The table below lists the net spin moment per atom and band gap of 10 crystals of three elements, all calculated with PBEsol+SOC in VASP 6.6.1. The structures used here come from an earlier relaxation with HSE06.

| crystal | structure | net moment per atom (μB) | band gap (eV) |
|---|---|---|---|
| RePbF6 | R-3m | 0.36 | 0.9 |
| VSnO4 | Cmmm | 0.17 | 0.0 |
| SrCrO2 | P4/mmm | 0.00 | 0.0 |
| CuWO4 | P2/c | 0.16 | 0.0 |
| ZrNiO3 | R-3 | 0.40 | 1.0 |
| BiFeO3 | R3c | 0.00 | 0.8 |
| CaReF6 | R-3m | 0.36 | 1.2 |
| Mg4VO5 | I4/m | 0.30 | 0.4 |
| MgVO3 | Cmcm | 0.20 | 0.9 |
| BaReF6 | R-3m | 0.36 | 1.3 |

Looking at the 3 crystals that contain rhenium, their band gap averages 1.1 eV. The other crystals average 0.4 eV. There is a rough trend that the band gap is larger where the net spin moment per atom is larger. VSnO4 and BiFeO3 go the other way. Although the net spin moment per atom of VSnO4 (0.17 μB) is larger than that of BiFeO3 (0.00 μB), the band gap of VSnO4 (0.0 eV) is smaller than that of BiFeO3 (0.8 eV). Likewise, ZrNiO3 has the larger net spin moment per atom when set against BaReF6 (0.40 μB and 0.36 μB), yet its band gap is smaller, with 1.0 eV for ZrNiO3 and 1.3 eV for BaReF6.